Computed mean nearest-neighbour distance and density across crystals that contain silicon

Using UPET 0.3.1 with PET-MAD-S 1.6, we computed the mean nearest-neighbour distance and density for a set of 12 crystals that contain silicon, listed in the table that follows. Mean atomic masses are included for reference. They come from the formulas, not from the calculations.

| crystal | mean nearest-neighbour distance (Å) | density (g/cm³) | mean atomic mass (u) |
|---|---|---|---|
| Na2AlInSi4O12 (C2) | 1.728 | 3.778 | 24.61 |
| Ti6AlSiC4 (P-6m2) | 2.221 | 4.349 | 32.53 |
| Nb2Si3C5 (R3m) | 1.947 | 4.622 | 33.01 |
| Si3GeSn2N8 (Pm) | 1.801 | 4.814 | 36.17 |
| Si4Ge (R-3m) | 2.361 | 2.976 | 36.99 |
| ZrHfSi3GeN8 (Pm) | 1.805 | 5.144 | 38.48 |
| CoNiSi2 (Pmn2_1) | 2.257 | 6.188 | 43.45 |
| Hf2Si3C5 (R3m) | 1.935 | 6.645 | 50.13 |
| Zr2TiNbSi4 (Pm) | 2.531 | 5.540 | 54.45 |
| HfTiSi4 (C2/m) | 2.508 | 6.181 | 56.45 |
| Ru2SiGe (P-3m1) | 2.517 | 9.670 | 75.71 |
| SiSn3 (R3m) | 2.673 | 5.088 | 96.05 |

Sorting the table by mean nearest-neighbour distance shows that the mean atomic mass mostly increases along with it, in the sense that a larger mean nearest-neighbour distance tends to go with a higher mean atomic mass. Compare Ti6AlSiC4 with ZrHfSi3GeN8: the mean nearest-neighbour distance is larger for Ti6AlSiC4 (2.221 Å against 1.805 Å), while the mean atomic mass is lower (32.53 u against 38.48 u). SiSn3 stands out with the largest mean nearest-neighbour distance in the table (2.673 Å), and Na2AlInSi4O12 has the smallest mean nearest-neighbour distance (1.728 Å). Keep in mind that these calculations say nothing about whether every crystal here can be made. Some are known only on paper.